Below are the density and elastic constant C44 of 11 crystals of three elements. All values come from calculations with PET-MAD-S 1.6 in UPET 0.3.1.

\begin{tabular}{lrr}
\hline
crystal & density (g/cm³) & C44 (GPa) \\
\hline
ZrHf3N4 (I4/mmm) & 12.1 & 88.61 \\
Ge2Pb9C (P3m1) & 8.1 & 11.08 \\
Hg2PBr (R3m) & 7.1 & 6.53 \\
AlGa3Bi4 (P-43m) & 6.9 & 31.21 \\
ZrSiN2 (P4/mmm) & 5.4 & 61.70 \\
MgIn2As2 (R-3m) & 5.4 & 20.24 \\
Rb2PtI6 (Fm-3m) & 5.1 & 7.82 \\
Sc3AlN4 (I4/mmm) & 4.3 & 185.39 \\
Y3SiF5 (P-62m) & 4.1 & 9.61 \\
InB3P4 (P-43m) & 3.8 & 90.63 \\
Al5P3N2 (R3m) & 2.6 & 55.59 \\
\hline
\end{tabular}

No clear link between the elastic constant C44 and the density appears among these crystals.